Calculated band gaps of crystals that contain sodium

This table contains 9 crystals that contain sodium. Their band gaps were computed with LDA in GPAW. The crystal structures had previously been relaxed with r2SCAN. The mean atomic mass is not a result of the calculations but follows from the chemical formula.

```
crystal             band gap (eV)  mean atomic mass (u)
Na3Bi (P6_3/mmc)             0.00                    69
NaCu4S4 (P-3m1)              0.00                    45
NaInF2 (R-3m)                0.00                    44
NaSnBi2 (P4/mmm)             0.00                   140
NaLi2LaSb2 (P-3m1)           0.33                    70
Na3VSe4 (I-43m)              0.53                    54
Na3In2CoO6 (C2/m)            1.08                    38
NaSbO3 (Cmcm)                1.10                    39
NaNbO3 (Cmcm)                1.76                    33
```

Crystals that contain oxygen, 3 in number, average 1.31 eV in band gap, while the remaining crystals average 0.14 eV. In most cases, the band gap is smaller where the mean atomic mass is higher. The tendency is not followed by NaLi2LaSb2 and NaCu4S4. Although the mean atomic mass of NaLi2LaSb2 is higher (70 u against 45 u), its band gap is larger than that of NaCu4S4 (0.33 eV against 0.00 eV). A further exception is formed by Na3VSe4 and NaInF2: Na3VSe4 has the higher mean atomic mass of the two (54 u against 44 u), yet its band gap is larger than that of NaInF2 (0.53 eV against 0.00 eV).

Measured band gaps are usually larger than those calculated with LDA.